For 8 iron-doped crystals we calculated the change in volume per atom and distance to the site's neighbours with PET-OMat-S, using UPET. The results are collected in the table below.

| crystal | crystal structure | defect | change in volume (%) | mean distance to neighbours (Å) |
|---|---|---|---|---|
| NbCrMo2N4 | P-6m2 | Fe-doped, cell of 32 atoms | 1.11 | 2.1513 |
| MgO | wurtzite | Fe-doped, cell of 36 atoms | 0.41 | 2.0560 |
| Al2CoNi | P4/mmm | Fe-doped, cell of 32 atoms | -0.23 | 2.4672 |
| CoSbS | Pmn2_1 | Fe-doped, cell of 24 atoms | -0.34 | 2.3933 |
| RuSi | P2_13 | Fe-doped, cell of 64 atoms | -0.48 | 2.6664 |
| AlGaIn2P4 | P3m1 | Fe-doped, cell of 32 atoms | -0.52 | 2.3797 |
| BaTiO3 | Amm2 | Fe-doped, +0.5% biaxial strain in the (001) plane, cell of 30 atoms | -0.55 | 2.0143 |
| PdPt3Si4 | Pm | Fe-doped, cell of 32 atoms | -1.56 | 2.5911 |

Of the crystals listed, Fe-doped RuSi has the largest distance to the site's neighbours (2.6664 Å) and Fe-doped BaTiO3 has the smallest distance to the site's neighbours (2.0143 Å). The distance to the site's neighbours and the change in volume per atom of these crystals do not follow each other in any clear way.